Each row gives band gap, lattice parameter c and mean nearest-neighbour distance for one of 8 crystals of space group I-4m2 that contain nitrogen. The numbers were calculated with LDA, using GPAW.

| crystal | band gap (eV) | c (Å) | mean nearest-neighbour distance (Å) |
|---|---|---|---|
| Al2GaN3 | 3.23 | 13.1793 | 1.895 |
| AlGa2N3 | 2.55 | 13.3535 | 1.920 |
| Ga2InN3 | 0.81 | 14.0329 | 1.992 |
| Cu2IN | 0.00 | 11.9583 | 2.009 |
| AlGa2P2N | 0.63 | 15.2973 | 2.183 |
| Al2InP2N | 0.34 | 14.9767 | 2.185 |
| Ga3As2N | 0.00 | 15.5713 | 2.234 |
| Al2InAs2N | 0.00 | 15.3103 | 2.235 |

A larger band gap mostly goes with a smaller mean nearest-neighbour distance here. An example against the trend: Al2InP2N has a band gap of 0.34 eV, Cu2IN one of 0.00 eV. The mean nearest-neighbour distance of Al2InP2N is 2.185 Å, which is larger than 2.009 Å for Cu2IN.

Calculations of this kind do not show whether all of these crystals can be made. Some of them exist only on paper.